### Computed outward shift of the neighbours and gap between filled and empty levels across point defects in crystals that contain selenium

Table of outward shift of the neighbours and gap between filled and empty levels, calculated with r2SCAN in the unnamed code, covering 14 point defects in crystals that contain selenium.

| crystal | crystal structure | defect | mean outward shift of neighbours (Å) | gap between filled and empty levels (eV) |
|---|---|---|---|---|
| Zn3Hg3Te2Se3S | P31m | Hg-on-Zn antisite, cell of 36 atoms | 0.167 | 0.31 |
| Pb7Se2S5 | C2/m | Pb vacancy (site 2 of 4), cell of 27 atoms | 0.131 | 0.00 |
| InCuSe2 | I-42d | Se vacancy, cell of 31 atoms | 0.075 | 0.42 |
| Ga2Se3 | I4_1md | Se vacancy (3-fold site), cell of 39 atoms | 0.047 | 1.87 |
| Pb4TeSe3 | Cmmm | Se-on-Pb antisite (next to 4 Se and 2 Te), cell of 32 atoms | 0.039 | 0.19 |
| Tl3AsSe2S | Cm | Tl vacancy (5-fold site), cell of 27 atoms | 0.033 | 0.00 |
| MoTeSe | – | Te-on-Se antisite (site 1 of 2), sheet, cell of 36 atoms | 0.025 | 0.17 |
| Ca3SnSe4 | Pmmm | Ca-on-Sn antisite, cell of 32 atoms | −0.032 | 1.60 |
| Mg2SnPbSe4 | Pmm2 | Se vacancy (site 3 of 4), cell of 31 atoms | −0.051 | 0.33 |
| Ge3SnTe2Se2 | Pm | Sn-on-Te antisite (6-fold site), cell of 32 atoms | −0.088 | 0.00 |
| Y4Te4SeS | Imm2 | Se-on-Te antisite (5-fold site), cell of 30 atoms | −0.107 | 1.02 |
| Zn4SeS3 | Amm2 | Zn vacancy (next to 2 S and 2 Se), cell of 47 atoms | −0.129 | 0.00 |
| InAgSe2 | I-42d | Ag vacancy, cell of 31 atoms | −0.183 | 0.00 |
| Zn5TeSe3S | Imm2 | Zn vacancy (site 2 of 5), cell of 29 atoms | −0.231 | 0.92 |

No clear trend links the outward shift of the neighbours to the gap between filled and empty levels here.